Bulk modulus and elastic constant C11 for a set of crystals of space group R-3m

We ran PET-OMat-S calculations in UPET 0.3.1 for 20 crystals of space group R-3m and report their bulk modulus and elastic constant C11 in the following table.

| crystal | bulk modulus (GPa) | C11 (GPa) |
|---|---|---|
| ZrNb3N4 | 264.86 | 383.74 |
| VCr4N5 | 229.99 | 393.64 |
| Zr2Si3GeN8 | 228.79 | 319.90 |
| Ti2Fe4GeC | 215.31 | 287.40 |
| Ge5SnN8 | 189.10 | 411.09 |
| Cu4Ru | 163.88 | 280.19 |
| Ni2Cu5 | 160.67 | 275.42 |
| PdPtSi4 | 138.89 | 223.40 |
| NiPtSi4 | 136.37 | 162.00 |
| CoCuSi4 | 131.90 | 186.12 |
| Sc4GaPt3 | 119.73 | 175.79 |
| NiMoGe4 | 114.30 | 139.37 |
| BaHfAs2 | 64.86 | 107.47 |
| Cu2PI | 60.56 | 109.86 |
| Pb5Se4S | 44.86 | 74.52 |
| EuPbTe2 | 36.49 | 60.08 |
| PrY | 33.95 | 63.05 |
| NaInTe2 | 28.17 | 53.29 |
| NaHgBr2 | 19.97 | 29.14 |
| K4CdP2 | 15.97 | 27.91 |

The elastic constant C11 and the bulk modulus broadly follow each other in this table: where one is higher, the other is mostly higher. An example that does not fit is Ge5SnN8, whose elastic constant C11 (411.09 GPa) is higher than that of ZrNb3N4 (383.74 GPa), although its bulk modulus (189.10 GPa) is lower than that of ZrNb3N4 (264.86 GPa). The highest elastic constant C11 belongs to Ge5SnN8, at 411.09 GPa. The lowest belongs to K4CdP2, at 27.91 GPa. The mean elastic constant C11 is 377.09 GPa among the 4 crystals that contain nitrogen and 140.94 GPa among all others.